Calculated values of band gap and mean nearest-neighbour distance are given below for 15 crystals of three elements. All were obtained with TPSS using VASP 6.6.1.

```
crystal          structure  band gap (eV)  mean nearest-neighbour distance (Å)
GeSnO4                Cmmm            0.9                                 1.95
SrRuO3    cubic perovskite            0.0                                 2.15
CsLiTe              P4/nmm            2.6                                 3.21
Li2SnN2              P-3m1            1.9                                 2.11
La2SbP              P4/mmm            0.0                                 3.15
VWC2                  Pmm2            0.0                                 2.15
TaNbS8                P422            0.0                                 2.27
Na2BrCl             P4/mmm            4.9                                 2.92
HfTi3O8               Immm            2.0                                 1.98
Li6NCl3              P-3m1            2.2                                 2.27
Ga3BAs4              P-43m            0.6                                 2.28
Pd4Si3Ge            P2_1/m            0.0                                 2.47
Al10CoMo               R-3            0.0                                 2.67
TaCu3S4              P-43m            2.0                                 2.34
Mg2SiO4             spinel            5.0                                 1.79
```

The mean nearest-neighbour distance ranges from 1.79 Å for Mg2SiO4 to 3.21 Å for CsLiTe. For these crystals, the band gap cannot be judged from the mean nearest-neighbour distance, as no clear trend is seen.